## Crystals that contain cobalt: calculated degree of spin polarisation near the Fermi level and maximum atomic spin moment

Below are 13 crystals that contain cobalt. Their degree of spin polarisation near the Fermi level and maximum atomic spin moment come from vdW-DF-cx calculations carried out in VASP 6.6.1. Before these calculations, the crystal structures had been relaxed with PBEsol. The formula alone fixes the mean atomic mass, so this column is not a calculated result.

<table>
<tr><th>crystal</th><th>mean atomic mass (u)</th><th>degree of spin polarisation (%)</th><th>max. spin moment of an atom (μB)</th></tr>
<tr><td>CoRuSi2 (P2_1)</td><td>54</td><td>11.87</td><td>0.55</td></tr>
<tr><td>CaCo2As2 (I4/mmm)</td><td>62</td><td>23.03</td><td>0.59</td></tr>
<tr><td>Sc2V2CoCu (P4/mmm)</td><td>52</td><td>1.00</td><td>0.60</td></tr>
<tr><td>AlCo (R-3m)</td><td>43</td><td>23.22</td><td>0.62</td></tr>
<tr><td>MnCoGe2 (C2/m)</td><td>65</td><td>35.06</td><td>0.83</td></tr>
<tr><td>InCo4Bi (P-6m2)</td><td>93</td><td>58.22</td><td>1.22</td></tr>
<tr><td>CoCu5Pt (Cm)</td><td>82</td><td>53.36</td><td>1.52</td></tr>
<tr><td>CoNi3 (Cmmm)</td><td>59</td><td>77.48</td><td>1.64</td></tr>
<tr><td>FeCo2Ni (P4/mmm)</td><td>58</td><td>63.02</td><td>2.36</td></tr>
<tr><td>Fe3Co3Ni2 (Pmmm)</td><td>58</td><td>43.70</td><td>2.56</td></tr>
<tr><td>Fe3Co3Pt2 (Pmmm)</td><td>92</td><td>43.77</td><td>2.69</td></tr>
<tr><td>FeCo (CsCl type)</td><td>57</td><td>62.11</td><td>2.72</td></tr>
<tr><td>MnFe2CoGe2 (P3m1)</td><td>62</td><td>72.97</td><td>2.77</td></tr>
</table>

- Crystals with a higher degree of spin polarisation near the Fermi level mostly have a larger maximum atomic spin moment as well.
- The tendency does not hold for InCo4Bi and Fe3Co3Ni2. Although InCo4Bi has the higher degree of spin polarisation near the Fermi level, 58.22 % compared with 43.70 %, its maximum atomic spin moment of 1.22 μB is smaller than the 2.56 μB of Fe3Co3Ni2.
- Of all entries, MnFe2CoGe2 has the largest maximum atomic spin moment (2.77 μB) and CoRuSi2 has the smallest (0.55 μB).
- Averaged over the 5 crystals that contain iron, the maximum atomic spin moment is 2.62 μB. For the remaining crystals the mean is 0.95 μB.